Computed values of density of states near the Fermi level and work function for films that contain silicon

For 14 films that contain silicon, the density of states near the Fermi level and work function were calculated with revPBE, using GPAW, and are given below. The crystal structures had been relaxed with PBEsol before these calculations.

```
crystal        crystal structure                    film  DOS within 0.2 eV of the Fermi level (states/eV per atom)  work function (eV)
PtSi(100)                   Pnma                  13.9 Å                                                      0.298                 4.9
NiSi2(0001)            CdI2 type                  15.9 Å                                                      0.431                 5.3
WSi2(001)                 I4/mmm                  11.7 Å                                                      0.474                 4.4
Ti2SiGe(010)                C2/m                   3.6 Å                                                      1.303                 3.7
RuSi(110)              CsCl type                   4.1 Å                                                      0.740                 4.7
CdSiP2(11-20)                R3m                   5.9 Å                                                      0.474                 5.1
TaVSi4(0001)                   –  8 Å, Ta at the surface                                                      0.699                 3.7
NbSi2(0001)               P6_422                   8.8 Å                                                      0.764                 3.9
TiPdSi2(110)              Pmc2_1                   8.8 Å                                                      0.546                 4.4
NbVSi4(0001)                   –  8 Å, Nb at the surface                                                      0.746                 3.6
ZrTiSi4(010)                Amm2                   5.4 Å                                                      0.785                 4.2
CoSi2(111)              fluorite                  18.4 Å                                                      0.474                 5.0
WMoSi4(100)                 C2/m                  15.7 Å                                                      0.292                 4.4
TaPtSi2(100)              Pmn2_1                   3.5 Å                                                      0.835                 4.3
```

Of the crystals in the table, Ti2SiGe(010) had the highest density of states near the Fermi level, at 1.303 states/eV per atom, and WMoSi4(100) the lowest, at 0.292 states/eV per atom. Where the work function was larger, the density of states near the Fermi level was usually lower. The tendency did not hold for CdSiP2(11-20) and WMoSi4(100). CdSiP2(11-20) had a work function of 5.1 eV and a density of states near the Fermi level of 0.474 states/eV per atom, while WMoSi4(100) had 4.4 eV and 0.292 states/eV per atom, so the larger work function came with the higher density of states near the Fermi level. In the comparison of TaPtSi2(100) with TaVSi4(0001), the tendency was broken as well. The work function of TaPtSi2(100) was larger than that of TaVSi4(0001) (4.3 eV against 3.7 eV), but its density of states near the Fermi level was higher (0.835 states/eV per atom against 0.699 states/eV per atom).